Using the unnamed code with PBEsol, the density, shortest interatomic distance and volume per atom of 9 crystals that contain cobalt were calculated, and they are listed in the following table. The mean atomic mass is taken from the formula, so it is not an output of the calculations.

```
crystal    structure  mean atomic mass (u)  density (g/cm³)  shortest distance (Å)  volume per atom (Å³)
CoGe2           Cmce                  68.1              8.1                  2.436                 14.01
YCo2     cubic Laves                  68.9              7.8                  2.493                 14.61
Co7W6           R-3m                 116.6             15.6                  2.347                 12.39
LaCo5         P6/mmm                  72.3              8.7                  2.426                 13.80
MnCoSi          Pnma                  47.3              6.9                  2.230                 11.41
FeCo            Cmmm                  57.4              8.7                  2.413                 10.91
Co3C            Pnma                  47.2              8.9                  1.905                  8.77
CoSi2          Fm-3m                  38.4              5.1                  2.300                 12.49
CoP3            Im-3                  38.0              4.5                  2.195                 13.93
```

As a tendency, the shortest interatomic distance increases with the mean atomic mass, so crystals with a higher mean atomic mass mostly show a larger shortest interatomic distance. Co7W6 goes against this tendency: its mean atomic mass is higher than that of CoGe2 (116.6 u against 68.1 u), yet its shortest interatomic distance is smaller (2.347 Å against 2.436 Å). Among these crystals, the shortest interatomic distance is largest for YCo2 (2.493 Å) and smallest for Co3C (1.905 Å).